# Films with (100) faces and their density of states near the Fermi level and work function

For each of 10 films with (100) faces, the density of states near the Fermi level and work function were calculated using PBE as implemented in GPAW 26.7.0, and the results are collected in the following table. The structures employed here were taken from earlier relaxations performed with PBEsol.

| crystal | crystal structure | film | DOS within 0.2 eV of the Fermi level (states/eV per atom) | work function (eV) |
|---|---|---|---|---|
| PtSi(100) | Pnma | 11.1 Å | 0.296 | 4.96 |
| HgTe(100) | I-4m2 | 11.8 Å | 0.324 | 4.40 |
| PdSi(100) | Pnma | 8.3 Å | 0.387 | 4.84 |
| PtGe2(100) | Pnnm | 14.4 Å | 0.446 | 4.76 |
| LaIrSi3(100) | I4mm | 8.5 Å | 0.468 | 4.03 |
| ZrPtGe2(100) | Pmn2_1 | 8.2 Å | 0.523 | 4.09 |
| CuAu2Pt3(100) | C2/m | 12.7 Å | 0.586 | 5.23 |
| VS2(100) | rutile | 11.3 Å | 0.804 | 5.66 |
| CaLi2(100) | I4/mmm | 5.7 Å | 0.989 | 2.90 |
| ZrCo2Si2(100) | I4/mmm | 7.4 Å | 0.996 | 4.54 |

No clear relation between the work function and the density of states near the Fermi level is apparent in this table. VS2(100) shows the largest work function of all entries, 5.66 eV. At the other end of the range lies CaLi2(100), with 2.90 eV.